# Formation energy, maximum zone-centre phonon frequency without LO shift, volume per atom and density in a set of crystals of space group Cmmm

Each row is one of 10 crystals of space group Cmmm. The formation energy, maximum zone-centre phonon frequency without LO shift, volume per atom and density come from calculations with SevenNet-0. The program was SevenNet.

| crystal | formation energy (eV/atom) | max. phonon at Γ, no LO shift (cm⁻¹) | volume per atom (Å³) | density (g/cm³) |
|---|---|---|---|---|
| RbKAl2Br8 | -1.3564 | 370 | 33.74 | 3.35 |
| TaAlS4 | -0.8773 | 403 | 19.90 | 4.67 |
| La2ScAl3O9 | -3.1889 | 804 | 10.63 | 5.70 |
| ZrHfO4 | -3.4518 | 728 | 13.03 | 7.09 |
| YIn7N8 | -0.0014 | 473 | 13.27 | 7.86 |
| Hf3NbO8 | -3.1860 | 617 | 10.86 | 9.63 |
| AgMo3 | 0.2591 | 150 | 16.19 | 10.15 |
| Hf2TiNbN4 | -1.5930 | 492 | 11.13 | 10.32 |
| Co3Cu2Pt | 0.1580 | 227 | 12.37 | 11.16 |
| NbW3 | -0.0756 | 195 | 16.77 | 15.96 |

On the whole, a crystal with a higher maximum zone-centre phonon frequency without LO shift has a lower formation energy. This is a tendency, not a law. YIn7N8 and RbKAl2Br8 break the pattern. With 473 cm⁻¹ against 370 cm⁻¹, YIn7N8 has the higher maximum zone-centre phonon frequency without LO shift. Its formation energy of -0.0014 eV/atom is higher than the -1.3564 eV/atom of RbKAl2Br8. For the 3 crystals that contain oxygen, the maximum zone-centre phonon frequency without LO shift averages 716 cm⁻¹. For all the others it averages 330 cm⁻¹.